**Computed Fermi velocity and density of states near the Fermi level across crystals of space group P4/mmm**

Calculations with revPBE in FLEUR give the Fermi velocity and density of states near the Fermi level shown here. The set holds 6 crystals of space group P4/mmm. Each crystal structure was first relaxed with PBE, then used in these calculations. The calculations do not give the mean atomic mass. It follows directly from the formula.

| crystal | mean atomic mass (u) | mean Fermi velocity (×10⁵ m/s) | DOS within 0.2 eV of the Fermi level (states/eV per atom) |
|---|---|---|---|
| CaCuO2 | 33.9 | 6.6 | 0.18 |
| CaCuS2 | 41.9 | 6.8 | 0.27 |
| InAu | 155.9 | 11.6 | 0.31 |
| CaCuSe2 | 65.4 | 6.8 | 0.31 |
| CuRe | 124.9 | 5.4 | 0.62 |
| Mn2PdIr | 102.1 | 3.2 | 0.70 |

Crystals with a higher density of states near the Fermi level mostly have a higher mean atomic mass as well. The trend is not strict. Not every crystal fits. Mn2PdIr has a higher density of states near the Fermi level than InAu (0.70 states/eV per atom against 0.31 states/eV per atom), but a lower mean atomic mass (102.1 u against 155.9 u). Split the table in two. The 3 crystals that contain calcium average 0.25 states/eV per atom in density of states near the Fermi level, the others 0.54 states/eV per atom. Of all the crystals here, Mn2PdIr has the highest density of states near the Fermi level. Its value is 0.70 states/eV per atom. The lowest density of states near the Fermi level is that of CaCuO2, 0.18 states/eV per atom.